## Results for crystals of two elements: volume per atom and phonon-limited resistivity at 300 K

This table holds calculated volume per atom and phonon-limited resistivity at 300 K for 12 crystals of two elements. The method was r2SCAN, run in the unnamed plane-wave code.

| crystal | structure | volume per atom (Å³) | resistivity from phonons at 300 K (μΩ cm) |
|---|---|---|---|
| CaSi2 | CdI2 type | 21.431 | 23.71 |
| RhTe | NiAs type | 19.982 | 25.31 |
| TaMo | CsCl type | 16.623 | 4.70 |
| CuAg7 | Fm-3m | 16.620 | 2.41 |
| Ag5Pt3 | R-3m | 16.292 | 5.48 |
| WGe | WC type | 15.849 | 13.75 |
| Al5Mo | R32 | 15.139 | 19.17 |
| Pd3Pt | I4/mmm | 14.975 | 13.34 |
| Al3Pd5 | Cmmm | 14.305 | 12.12 |
| AgRu3 | I4/mmm | 14.277 | 30.12 |
| CuRh2 | I4/mmm | 13.125 | 14.38 |
| TaB2 | I4_1/amd | 9.101 | 9.16 |

No clear trend links the volume per atom to the phonon-limited resistivity at 300 K in these crystals. The volume per atom is largest for CaSi2 and smallest for TaB2. The values are 21.431 Å³ and 9.101 Å³.